Table of band gap, surface energy and electron affinity for films with (010) faces

We have now calculated the band gap, surface energy and electron affinity for 11 films with (010) faces, using HSE06 in the unnamed code, and the results are collected in the table.

```
crystal	crystal structure	film	band gap (eV)	surface energy (J/m²)	electron affinity (eV)
CdSiN2(010)	Pna2_1	10.0 Å	2.6	1.831	3.6
Ga2O3(010)	Pbcn	7.5 Å	2.7	1.572	5.0
CdGeN2(010)	Pna2_1	6.9 Å	2.2	1.535	4.1
HfO2(010)	Pnma	8.2 Å	5.5	1.357	2.7
CaO2(010)	C2/c	7.1 Å	3.9	1.284	1.2
SrW2O6(010)	C2/m	4.4 Å	3.8	0.963	3.3
Li2O(010)	Pnma	9.3 Å	3.8	0.845	0.9
SrAgBiSe3(010)	P2_1/m	6.3 Å	1.6	0.546	3.6
BaMgF4(010)	Cmc2_1	14.6 Å	8.5	0.315	0.9
InCdAgSe3(010)	Cm	4.3 Å	2.4	0.233	3.7
Ag2SnTe2Se(010)	Cmc2_1	13.4 Å	1.0	0.098	4.4
```

Where the electron affinity is larger, the band gap is usually smaller. Ga2O3(010) and SrAgBiSe3(010) go against this. The electron affinity of Ga2O3(010) is larger (5.0 eV versus 3.6 eV), but its band gap, 2.7 eV, is larger than the 1.6 eV of SrAgBiSe3(010). Likewise, HfO2(010) has a larger electron affinity than Li2O(010) (2.7 eV and 0.9 eV), while its band gap is larger, with 5.5 eV for HfO2(010) and 3.8 eV for Li2O(010).